This table gives calculated values of the mean nearest-neighbour distance and minimum optical phonon frequency for 15 crystals that contain tin. All calculations were carried out with r2SCAN+rVV10 in the unnamed code.

| crystal | mean nearest-neighbour distance (Å) | min. optical phonon at Γ (cm⁻¹) |
|---|---|---|
| ZnSn3O4 (I4mm) | 2.0749 | 91 |
| MgSn3O4 (Cm) | 2.0743 | 30 |
| SiSnS4 (P-4m2) | 2.2858 | 42 |
| NbSnS4 (P-3m1) | 2.5214 | 30 |
| SnPb2I6 (P-3m1) | 3.2189 | 13 |
| Nb2SnS6 (P-3m1) | 2.5056 | 25 |
| SrSnO2 (P4mm) | 2.2465 | 149 |
| SnSe (Pnma) | 2.7552 | 34 |
| NbSn3S8 (P-3m1) | 2.5248 | −74 |
| SnTe (Pnma) | 2.9475 | 21 |
| Y2CoSn8 (P4/mmm) | 3.0089 | 36 |
| Ti2ZnSn (Pmmm) | 2.7725 | 117 |
| HfAl2SnO6 (P4/mmm) | 1.9732 | −221 |
| ZrSnS4 (P2/m) | 2.5563 | 45 |
| CuSnO2 (P4mm) | 1.9976 | 160 |

Of the crystals in the table, CuSnO2 has the highest minimum optical phonon frequency (160 cm⁻¹) and HfAl2SnO6 the lowest minimum optical phonon frequency (−221 cm⁻¹). The mean nearest-neighbour distance and the minimum optical phonon frequency do not appear to be related in any clear way for these crystals. A similar mean nearest-neighbour distance does not imply a similar minimum optical phonon frequency. For HfAl2SnO6 and CuSnO2 the mean nearest-neighbour distances are 1.9732 Å and 1.9976 Å, whereas the minimum optical phonon frequencies are −221 cm⁻¹ and 160 cm⁻¹.

In the table of phonon frequencies, a negative value is the usual way of writing an imaginary frequency. An imaginary frequency means that the structure is not stable in this form.